For this report, the densities of 12 crystals that contain indium were calculated with PBE+D3(BJ) using CP2K, and the results are collected in the following table. Unlike the other columns, the mean atomic mass was not calculated but taken from the formula of each crystal.

\begin{tabular}{lrrr}
\hline
crystal & structure & mean atomic mass (u) & density (g/cm³) \\
\hline
AlGaIn2P4 & R3m & 56.3 & 4.06 \\
AlIn4As2P3 & Cm & 72.9 & 4.72 \\
AlGa2InAs3P & Pm & 67.1 & 4.72 \\
Cs2InAgI6 & Fm-3m & 125.0 & 4.95 \\
AlInSe3 & P6\_3/mmc & 75.7 & 5.17 \\
AlIn5As6 & Cm & 87.6 & 5.25 \\
In4SbAs2P & Cm & 95.2 & 5.35 \\
Ga6InSb4As3 & R3m & 88.9 & 5.40 \\
Ga2In2Sb3As & Amm2 & 101.2 & 5.50 \\
In4Te3S3 & P2/m & 93.8 & 5.90 \\
InCuTe2 & I-42d & 108.4 & 5.93 \\
In2Cu & CdI2 type & 97.7 & 7.90 \\
\hline
\end{tabular}

There is a tendency in the table for a higher mean atomic mass to go together with a higher density, even if not every crystal fits it. An example that breaks the trend is Cs2InAgI6, whose mean atomic mass of 125.0 u is higher than the 93.8 u of In4Te3S3, but whose density of 4.95 g/cm³ is lower than the 5.90 g/cm³ of In4Te3S3. For Cs2InAgI6 the volume per atom is 41.900 Å³, while for In4Te3S3 it is 26.402 Å³. Because density is obtained by dividing the mean atomic mass by the volume per atom, this larger volume is why Cs2InAgI6 is the less dense crystal, even though its atoms are heavier.